### The mean nearest-neighbour distance and Young's modulus of crystals of space group P-4m2 that contain tin

Calculations with PET-OMat-S in UPET gave the mean nearest-neighbour distance and Young's modulus of 13 crystals of space group P-4m2 that contain tin, which are collected in the table below.

| crystal | mean nearest-neighbour distance (Å) | Young's modulus (GPa) |
|---|---|---|
| SnC3 | 1.81 | 253.88 |
| GeSn3O8 | 2.01 | 136.87 |
| Si14GeSn | 2.39 | 134.55 |
| MnAl2ReSn2 | 2.67 | 131.46 |
| Si7Sn | 2.41 | 122.10 |
| GeSn4C3 | 2.28 | 109.74 |
| MnAl2FeSn2 | 2.60 | 106.62 |
| SiGe2Sn | 2.52 | 86.54 |
| KLiSnN2 | 2.27 | 56.16 |
| NiCuAg4Sn2 | 2.78 | 49.13 |
| CdSnAs2 | 2.67 | 48.48 |
| Ca2Sn2Pb3Sb | 3.43 | 35.35 |
| LiAgSnSb2 | 2.84 | 34.62 |

The table showed a tendency for the Young's modulus to be lower in crystals where the mean nearest-neighbour distance was larger. This tendency did not hold for MnAl2ReSn2 and KLiSnN2. Although MnAl2ReSn2 had the larger mean nearest-neighbour distance (2.67 Å against 2.27 Å), its Young's modulus of 131.46 GPa was higher than the 56.16 GPa of KLiSnN2. Of the crystals in the table, Ca2Sn2Pb3Sb had the largest mean nearest-neighbour distance, at 3.43 Å, and SnC3 the smallest, at 1.81 Å.